We calculated the band gap and mean nearest-neighbour distance of 18 crystals of space group P-3m1 that contain oxygen with LDA. The runs were done in SIESTA. The table shows the results. The column for mean atomic mass follows directly from each formula.

```
crystal     band gap (eV)  mean nearest-neighbour distance (Å)  mean atomic mass (u)
Ge2Sb2O5              0.0                                2.282                 52.09
Ge2As2O5              0.0                                2.194                 41.68
Sc2Ge2O5              0.9                                2.170                 35.02
Ba3SrTa2O9            3.3                                2.162                 67.03
Ba3Ta2PbO9            2.5                                2.156                 75.01
Li2Ag4O3              0.0                                2.135                 54.82
Ba3CaRu2O9            0.0                                2.123                 53.21
Ga2Ge2O5              0.6                                2.103                 40.52
GaAg2BiO4             0.7                                2.080                 69.80
Sc2O3                 3.4                                2.078                 27.58
GaAu2BiO4             0.4                                2.067                 92.08
CaLi2ZrO4             0.3                                2.062                 26.15
Al2Ge2O5              0.0                                2.043                 31.02
GaCu2BiO4             0.8                                1.902                 58.72
Al2GaInO6             2.8                                1.900                 33.45
W2MoO9                0.2                                1.890                 50.64
GaInCu2O4             0.6                                1.883                 46.95
ReW2O9                0.0                                1.870                 58.16
```

- The mean nearest-neighbour distance ranges from 1.870 Å for ReW2O9 to 2.282 Å for Ge2Sb2O5.
- The mean atomic mass and the mean nearest-neighbour distance show no clear relation in this table.
- Consider GaCu2BiO4 1.902 Å, GaAg2BiO4 2.080 Å, GaAu2BiO4 2.067 Å. One element goes down a group from each crystal to the next. The mean nearest-neighbour distance does not change in one direction.